We ran PBE calculations in Quantum ESPRESSO for 6 crystals that contain magnesium. The table shows the resulting mean nearest-neighbour distance and minimum optical phonon frequency. The column for mean atomic mass comes from the formula alone.

```
crystal           structure  mean atomic mass (u)  mean nearest-neighbour distance (Å)  min. optical phonon at Γ (cm⁻¹)
Mg3ZnO4                Imm2                    25                               2.0234                              161
MgGa4CdO8             F-43m                    39                               2.0307                              126
CaMg2As2              P-3m1                    48                               2.7486                              107
KMgCl3     cubic perovskite                    34                               2.7160                               55
MgTe               wurtzite                    76                               2.8173                               40
MgMoPb2O6              I4/m                    63                               2.0926                              -65
```

Where the minimum optical phonon frequency is higher, the mean atomic mass is usually lower. Compare MgGa4CdO8 (minimum optical phonon frequency 126 cm⁻¹, mean atomic mass 39 u) with KMgCl3 (minimum optical phonon frequency 55 cm⁻¹, mean atomic mass 34 u). Here the crystal with the higher minimum optical phonon frequency has the higher mean atomic mass. The highest minimum optical phonon frequency in the table belongs to Mg3ZnO4, at 161 cm⁻¹. The lowest belongs to MgMoPb2O6, at -65 cm⁻¹. The table follows the usual convention of writing imaginary phonon frequencies as negative values. A structure with such a frequency is not stable in this form.